For 17 films that contain tellurium, LAK calculations in VASP 6.6.1 yield the electron affinity and minimum direct gap shown in the table. The crystal structures come from an earlier relaxation with PBE.

| crystal | crystal structure | film | electron affinity (eV) | minimum direct gap (eV) |
|---|---|---|---|---|
| NaBiTeSe(11-20) | R3m | 8.7 Å | 3.39 | 1.813 |
| Pb3TeSe2(100) | Immm | 8.9 Å | 3.60 | 1.120 |
| MgTe2(111) | Pa-3 | 12.3 Å | 4.80 | 1.020 |
| Ge3TeSeS(010) | Cm | 8.0 Å | 3.92 | 1.317 |
| SnPbTeSe(11-20) | R3m | 8.9 Å | 3.61 | 1.201 |
| YTeF(100) | P4/nmm | 12.2 Å | 3.47 | 1.337 |
| Cd2TeSe(11-20) | P3m1 | 11.3 Å | 3.98 | 1.735 |
| Ge2Sn2Te3Se(010) | Cm | 10.8 Å | 3.94 | 0.838 |
| HgTe(110) | zinc blende | 14.1 Å | 4.61 | 0.415 |
| Pb2TeSe(11-20) | R-3m | 9.0 Å | 3.58 | 1.401 |
| HfSiTe4(110) | Cmc2_1 | 7.6 Å | 4.22 | 0.599 |
| Zn3Cd2TeSe4(100) | Imm2 | 4.2 Å | 3.45 | 2.363 |
| CdTe(110) | zinc blende | 4.7 Å | 3.35 | 2.225 |
| CdPbTeSe(11-20) | R3m | 8.7 Å | 3.25 | 2.199 |
| Cd3TeSeS(100) | Imm2 | 8.9 Å | 4.08 | 1.585 |
| MgCdTe2(11-20) | R3m | 7.0 Å | 3.39 | 2.311 |
| CdHgTeS(11-20) | – | 8 Å, Te at the surface | 3.95 | 1.049 |

The minimum direct gap and the electron affinity mostly move in opposite directions across the table. One exception is Cd2TeSe(11-20) compared with Pb3TeSe2(100). Its minimum direct gap is larger (1.735 eV against 1.120 eV), while its electron affinity is larger (3.98 eV against 3.60 eV). We see a further exception in Cd3TeSeS(100) versus SnPbTeSe(11-20). The minimum direct gap of Cd3TeSeS(100) is larger (1.585 eV against 1.201 eV for SnPbTeSe(11-20)), and still the electron affinity of Cd3TeSeS(100) is larger, at 4.08 eV against 3.61 eV. At 4.80 eV, the electron affinity of MgTe2(111) is the largest in the set. CdPbTeSe(11-20) has the smallest, 3.25 eV.